**Crystals of two elements compared by shear modulus, elastic constant C13 and density**

These 11 crystals of two elements are listed with their shear modulus, elastic constant C13 and density, which we calculated with MACE-MPA-0+D3(BJ) in MACE 0.3.16.

```
crystal            shear modulus (GPa)  C13 (GPa)  density (g/cm³)
Bi2S3 (R-3m)                        17       18.0             6.61
LiCl (wurtzite)                      7       19.1             1.74
CdS (wurtzite)                      11       40.7             4.74
HfO2 (P4_2/nmc)                     57       49.1            10.57
GaP (wurtzite)                      41       45.0             4.11
NbP (I4_1md)                       122      178.4             6.83
SiO2 (P3_121)                       43       14.1             2.63
GaN (wurtzite)                     100       62.5             6.09
ZrO2 (P4_2/nmc)                     52       78.3             5.92
SnSe2 (CdI2 type)                   16        8.5             5.94
AlSe (R3m)                          21       16.6             3.59
```

As the shear modulus goes up, the elastic constant C13 mostly goes up with it. Compare SiO2 and CdS. The shear modulus of SiO2 is higher (43 GPa against 11 GPa), but its elastic constant C13 is lower (14.1 GPa against 40.7 GPa).

Compare SnSe2 with LiCl as well. The shear modulus is higher for SnSe2, 16 GPa against 7 GPa, yet the elastic constant C13 of SnSe2 is lower: 8.5 GPa against 19.1 GPa for LiCl. NbP has the highest shear modulus in the table, 122 GPa, while LiCl has the lowest, 7 GPa.